Here we have 17 crystals that contain nitrogen, and for each of them the mean nearest-neighbour distance and formation energy as calculated with LDA. The calculations were run in VASP.

```
crystal            mean nearest-neighbour distance (Å)  formation energy (eV/atom)
Sc3AlInN5 (Imm2)                                2.1542                     −1.6211
Ta6CN2 (P-31m)                                  2.1424                     −1.0112
Hf2NbCr2N5 (R3m)                                2.1149                     −1.3960
Al4PN3 (P3m1)                                   1.9366                     −1.2119
YSc2N3 (P2_1/m)                                 2.2328                     −2.1965
Zr2Ti3N5 (R-3m)                                 2.1419                     −2.1387
MgTiN2 (P3m1)                                   2.0023                     −1.5292
Al2In2As3N (Pm)                                 2.2489                     −0.3442
TaVN2 (P-6)                                     1.9626                     −1.4880
Ga5AsN4 (R3m)                                   1.9811                     −0.4861
AlGaIn2N4 (P-4m2)                               1.9790                     −0.6761
HfZnN2 (P3m1)                                   2.0001                     −1.3192
AlGa3As2N2 (Cmm2)                               2.0838                     −0.3588
ScGaIn4N6 (P3m1)                                2.0701                     −0.5532
TaNbCN (P3m1)                                   2.2204                     −0.8948
HfMnN2 (P3m1)                                   1.9031                     −1.2982
InAlN2 (P-6m2)                                  2.0385                     −0.6046
```

Between the mean nearest-neighbour distance and the formation energy there is no clear relation in this table. A close match in mean nearest-neighbour distance does not guarantee one in formation energy. Ta6CN2 and Zr2Ti3N5, at 2.1424 Å and 2.1419 Å, have formation energies of −1.0112 eV/atom and −2.1387 eV/atom.